# Calculated Young's modulus, transverse speed of sound and density for a set of crystals that contain mercury

Using PBEsol within the unnamed code, we calculated the Young's modulus, transverse speed of sound and density of 19 crystals that contain mercury. The results are collected in the table.

```
crystal,structure,Young's modulus (GPa),transverse speed of sound (km/s),density (g/cm³)
Hg4Te3Se,P-4m2,37.6,1.32,7.94
Zn5HgTe5S,P3m1,54.7,1.85,6.04
ZnHg3Se4,Cm,43.7,1.46,7.53
Zn2Cd3Hg3Se8,Cmm2,46.3,1.61,6.59
MgHgS2,P3m1,44.2,1.79,5.01
Hg2SnS3,P-3m1,59.6,1.64,8.06
ZnCdHgO3,C2/m,48.9,1.41,8.94
ZnCd3HgSe5,Cm,46.4,1.67,6.14
MgHg3S4,P3m1,43.8,1.58,6.35
Au2HgSiTe4,I-42m,43.0,1.42,7.78
MgCd2HgSe4,I-42m,40.7,1.61,5.72
Zn3Hg3Se2S4,P3m1,57.2,1.81,6.45
AlAgHg2S4,I-42m,49.5,1.73,6.01
ZnHg4S5,I-4m2,49.7,1.60,7.11
InHgPSe,R3m,59.7,1.85,6.57
MgZn2Hg2Te5,I-4m2,43.6,1.61,6.28
BaHgO2,R-3m,33.7,1.35,6.60
Hg5Te2Se2S,R3m,37.2,1.31,7.94
Na4Zn3HgAs4,I-42m,49.1,1.90,5.24
```

Of all entries, InHgPSe shows the highest Young's modulus, 59.7 GPa, whereas the Young's modulus of BaHgO2, 33.7 GPa, is the lowest. A higher transverse speed of sound is, for the most part, accompanied by a higher Young's modulus. One departure from the trend concerns MgHgS2 and ZnHg4S5: the transverse speed of sound of MgHgS2 is higher (1.79 km/s versus 1.60 km/s), yet its Young's modulus (44.2 GPa) is lower than that of ZnHg4S5 (49.7 GPa). Although MgHgS2 and Zn3Hg3Se2S4 have nearly the same transverse speed of sound (1.79 km/s and 1.81 km/s), their Young's modulus differs clearly, at 44.2 GPa and 57.2 GPa.